## Work function, band gap, surface energy and mean nearest-neighbour distance of films with (11-20) faces: calculated values

The following table covers 12 films with (11-20) faces. The work function, band gap, surface energy and mean nearest-neighbour distance given there were calculated in GPAW with r2SCAN.

```
crystal          crystal structure   film  work function (eV)  band gap (eV)  surface energy (J/m²)  mean nearest-neighbour distance (Å)
BaAlSi(11-20)                P-6m2  4.3 Å               3.028           0.00                   0.84                                 2.75
Zr(11-20)                      hcp  4.8 Å               3.204           0.00                   1.75                                 3.02
TaNbC(11-20)                  P3m1  7.8 Å               3.465           0.00                   3.41                                 2.12
HfSe(11-20)                WC type  8.7 Å               3.543           0.00                   1.58                                 2.67
SrGe2(11-20)             CdI2 type  8.4 Å               3.566           0.00                   0.67                                 2.77
NbS(11-20)                 WC type  4.9 Å               3.941           0.00                   1.04                                 2.49
NbP(11-20)                 WC type  8.2 Å               4.007           0.00                   2.45                                 2.49
MoP(11-20)                 WC type  6.4 Å               4.604           0.00                   2.48                                 2.40
GeC(11-20)                    R-3m  6.5 Å               4.773           0.00                   1.62                                 1.71
AlB2(11-20)                 P6/mmm  6.0 Å               4.908           0.00                   2.19                                 1.90
SiGe2C(11-20)                 P3m1  5.3 Å               5.200           0.00                   1.01                                 2.06
CuGeAsSe(11-20)                R3m  5.9 Å               5.312           0.00                   0.57                                 2.38
```

There is a general tendency for the work function to be smaller where the mean nearest-neighbour distance is larger. This does not hold for NbP(11-20) and TaNbC(11-20). The mean nearest-neighbour distance of NbP(11-20) is larger, at 2.49 Å against 2.12 Å, but its work function is larger, at 4.007 eV against 3.465 eV. Likewise, CuGeAsSe(11-20) has a larger mean nearest-neighbour distance than GeC(11-20), at 2.38 Å against 1.71 Å, but a larger work function, at 5.312 eV against 4.773 eV. At 3.02 Å, the mean nearest-neighbour distance of Zr(11-20) is the largest in the table. That of GeC(11-20), at 1.71 Å, is the smallest.